**Change in volume per atom and distance to the site's neighbours of point defects in crystals that contain bismuth**

The table lists change in volume per atom and distance to the site's neighbours for 10 point defects in crystals that contain bismuth. All values were calculated with LDA in CP2K.

```
crystal      crystal structure                      defect  change in volume (%)  mean distance to neighbours (Å)
GeBiSbTe4                  R3m  Ga-doped, cell of 28 atoms                  -0.5                             2.81
Bi2Sb2Te5Se                P-1  Pb-doped, cell of 30 atoms                  -1.0                             3.10
BiSb3Te5Se                 R3m   P-doped, cell of 30 atoms                  -2.3                             2.64
Bi4Se3                    R-3m                      25% Pb                  -2.1                             2.99
BiSb3Te4Se2                R3m                    16.7% Sn                  -0.7                             3.03
Bi2Sb4Te9                   Cm  Br-doped, cell of 30 atoms                   0.0                             3.22
BiSe                     P-3m1                    4.17% Sb                  -0.4                             2.91
Ti4Bi2O11                 C2/m  Cd-doped, cell of 51 atoms                   0.1                             2.32
Bi2Te3                    R-3m  Se-doped, cell of 35 atoms                  -0.8                             3.12
Al3BiSbAs                 P3m1  Pb-doped, cell of 24 atoms                   2.6                             2.81
```

The largest change in volume per atom is found for Pb-doped Al3BiSbAs, with 2.6 %. The smallest is found for P-doped BiSb3Te5Se, with -2.3 %. No clear link between the distance to the site's neighbours and the change in volume per atom is seen here. Averaged over the 5 crystals that contain selenium, the change in volume per atom is -1.3 %. Over the remaining crystals it is 0.3 %.